## Calculated distance to the site's neighbours and gap between filled and empty levels of bromine-doped crystals

The table lists distance to the site's neighbours and gap between filled and empty levels for 7 bromine-doped crystals, calculated with r2SCAN in the unnamed code.

<table>
<tr><th>crystal</th><th>crystal structure</th><th>defect</th><th>mean distance to neighbours (Å)</th><th>gap between filled and empty levels (eV)</th></tr>
<tr><td>Cd4Te3S</td><td>Pmm2</td><td>Br-doped, cell of 32 atoms</td><td>2.9490</td><td>0.00</td></tr>
<tr><td>ZnTe</td><td>P6_422</td><td>Br-doped, cell of 24 atoms</td><td>2.8739</td><td>0.00</td></tr>
<tr><td>Ag3AsS4</td><td>Pmn2_1</td><td>Br-doped, cell of 32 atoms</td><td>2.8046</td><td>0.19</td></tr>
<tr><td>MgBe4Se4S</td><td>Imm2</td><td>Br-doped, cell of 50 atoms</td><td>2.6086</td><td>0.00</td></tr>
<tr><td>GeS2</td><td>I-42d</td><td>Br-doped, cell of 48 atoms</td><td>2.5041</td><td>0.55</td></tr>
<tr><td>K2PtCl4</td><td>P4/mmm</td><td>Br-doped, cell of 28 atoms</td><td>2.4402</td><td>2.13</td></tr>
<tr><td>MgO2</td><td>Pa-3</td><td>Br-doped, cell of 48 atoms</td><td>2.2039</td><td>1.96</td></tr>
</table>

A larger distance to the site's neighbours mostly goes with a smaller gap between filled and empty levels in this set. An exception is Br-doped Ag3AsS4: its distance to the site's neighbours is larger than that of Br-doped MgBe4Se4S (2.8046 Å against 2.6086 Å), but its gap between filled and empty levels is larger (0.19 eV against 0.00 eV). Averaged over the 4 crystals that contain sulfur, the gap between filled and empty levels is 0.18 eV. Over the others it is 1.36 eV.